Below: volume per atom, Grüneisen parameter and longitudinal speed of sound for 11 crystals of three elements, as calculated with PET-OMAD-S in UPET.

```
crystal            volume per atom (Å³)  Grüneisen parameter at 300 K  longitudinal speed of sound (km/s)
NaLaS2 (R-3m)                     25.00                        −0.115                                4.91
ZrTiN2 (R-3m)                     10.54                         1.837                                8.02
Ga2CdTe4 (I-4)                    31.31                         0.652                                3.02
TiAlCu (I4mm)                     14.09                         1.714                                6.03
GaBAs2 (R3m)                      17.96                         0.815                                5.46
CaRu2As2 (I4/mmm)                 17.74                         1.800                                4.92
Al2InP3 (Imm2)                    21.94                         0.499                                6.15
TaRuW2 (F-43m)                    15.59                         2.019                                4.91
Sc2BiSb (P4/mmm)                  25.26                         1.643                                4.10
Al4CoOs3 (Im-3m)                  12.98                         1.776                                5.62
Ga2AsP (P3m1)                     21.36                         0.784                                5.09
```

Of the crystals in the table, Ga2CdTe4 had the largest volume per atom (31.31 Å³) and ZrTiN2 the smallest volume per atom (10.54 Å³). Crystals with a larger Grüneisen parameter mostly had a smaller volume per atom. One case ran the other way: Ga2CdTe4, with the larger Grüneisen parameter (0.652 against -0.115 for NaLaS2), had a volume per atom of 31.31 Å³, larger than the 25.00 Å³ of NaLaS2. The mean volume per atom was 23.54 Å³ among the 3 crystals that contain gallium and 17.89 Å³ among the rest.